## Results for single layers: electron affinity and minimum direct gap

We calculated the electron affinity and minimum direct gap of 8 single layers with PBE in VASP 6.6.1 and give the results in the table. The crystal structures were relaxed beforehand with PBEsol, a different method from the one used for these values.

| crystal | electron affinity (eV) | minimum direct gap (eV) |
|---|---|---|
| GeP | 3.94 | 1.8 |
| GeSnO4 | 5.41 | 3.2 |
| GeSnS4 | 5.44 | 1.2 |
| SbP | 3.68 | 0.3 |
| ZrTiSnSe6 | 5.32 | 0.5 |
| GeSnSe4 | 5.44 | 0.4 |
| PbP | 4.66 | 0.7 |
| AsP | 3.90 | 0.7 |

Sorted by minimum direct gap, the crystals show no clear pattern in their electron affinities. Taking only the 4 crystals that contain tin, the mean electron affinity comes to 5.40 eV, against 4.04 eV for the remaining ones.